Crystals of space group P-6m2: density and minimum optical phonon frequency

All 7 crystals of space group P-6m2 in the table were run through the unnamed plane-wave code with PBE+D3(BJ) to obtain their density and minimum optical phonon frequency.

```
crystal  density (g/cm³)  min. optical phonon at Γ (cm⁻¹)
Mo2Se3S            6.679                               21
LiBiO2             6.619                              -40
Sn2Se3S            5.959                              -44
LuNbSe4            6.934                               14
WTeSe              9.841                               27
InBAsN             4.957                              -86
NbPF               5.112                               20
```

As a rule, though with exceptions, the minimum optical phonon frequency is higher in crystals whose density is higher. An exception is LiBiO2 against NbPF. Its density is higher (6.619 g/cm³ against 5.112 g/cm³), yet its minimum optical phonon frequency is lower (-40 cm⁻¹ against 20 cm⁻¹). Those that contain selenium, 4 in number, average a minimum optical phonon frequency of 4 cm⁻¹. For the other crystals the mean is -35 cm⁻¹. Looking down the minimum optical phonon frequency column, the values run from -86 cm⁻¹ for InBAsN to 27 cm⁻¹ for WTeSe. Imaginary frequencies are written as negative numbers in the phonon table. Any one of them shows that the structure is unstable in this form.